A survey of crystals that contain bismuth: computed elastic constant C44 and density

Gathered in the table are 10 crystals that contain bismuth, together with their elastic constant C44 and density as calculated with SevenNet 0.13.0 using SevenNet-l3i5+D3(BJ).

| crystal | C44 (GPa) | density (g/cm³) |
|---|---|---|
| Li2BiCl5 (I4/m) | 5 | 3.474 |
| Al4BiAs3 (P3m1) | 19 | 4.524 |
| NaTi2BiO6 (P4mm) | 35 | 5.681 |
| Mg3Bi2 (P-3m1) | 13 | 5.921 |
| InBiTeSe2 (R3m) | 19 | 7.292 |
| Bi2TeSeS (R3m) | 24 | 7.580 |
| Bi2Se3 (R-3m) | 18 | 7.695 |
| Bi2Te2S (R-3m) | 24 | 7.715 |
| Bi2O3 (Fd-3m) | 24 | 8.876 |
| AgBiO2 (P4mm) | 14 | 9.514 |

At one end of the range of densities stands AgBiO2 with 9.514 g/cm³, at the other Li2BiCl5 with 3.474 g/cm³. The densities do not follow the elastic constants C44 in any recognisable way across these crystals. A mean density of 8.024 g/cm³ is found for the 3 crystals that contain oxygen, whereas the others reach an average of 6.314 g/cm³.